**Calculated mean nearest-neighbour distance, transverse speed of sound and bulk modulus of crystals of space group Pm-3m**

The following table gives calculated values for 8 crystals of space group Pm-3m. The mean nearest-neighbour distance, transverse speed of sound and bulk modulus were computed with PBE, and all runs were performed with VASP.

```json
[
  {"crystal": "La3InC", "mean nearest-neighbour distance (Å)": 2.8389, "transverse speed of sound (km/s)": 2.417, "bulk modulus (GPa)": 56.3},
  {"crystal": "La3PbC", "mean nearest-neighbour distance (Å)": 2.8381, "transverse speed of sound (km/s)": 2.340, "bulk modulus (GPa)": 60.0},
  {"crystal": "Cd4SeS3", "mean nearest-neighbour distance (Å)": 2.7825, "transverse speed of sound (km/s)": 2.319, "bulk modulus (GPa)": 69.5},
  {"crystal": "Zr4CN3", "mean nearest-neighbour distance (Å)": 2.3122, "transverse speed of sound (km/s)": 4.757, "bulk modulus (GPa)": 244.3},
  {"crystal": "Zr3NbN4", "mean nearest-neighbour distance (Å)": 2.2759, "transverse speed of sound (km/s)": 4.458, "bulk modulus (GPa)": 262.3},
  {"crystal": "Hf3NbN4", "mean nearest-neighbour distance (Å)": 2.2535, "transverse speed of sound (km/s)": 3.478, "bulk modulus (GPa)": 278.8},
  {"crystal": "Ti3NbN4", "mean nearest-neighbour distance (Å)": 2.1496, "transverse speed of sound (km/s)": 5.567, "bulk modulus (GPa)": 285.5},
  {"crystal": "AlCo3C", "mean nearest-neighbour distance (Å)": 2.0135, "transverse speed of sound (km/s)": 4.073, "bulk modulus (GPa)": 233.9}
]
```

In general, the higher the bulk modulus, the smaller the mean nearest-neighbour distance, with some exceptions. Zr3NbN4 and AlCo3C form an exception: the higher bulk modulus belongs to Zr3NbN4 (262.3 GPa, compared with 233.9 GPa), whereas its mean nearest-neighbour distance (2.2759 Å) is larger than that of AlCo3C (2.0135 Å).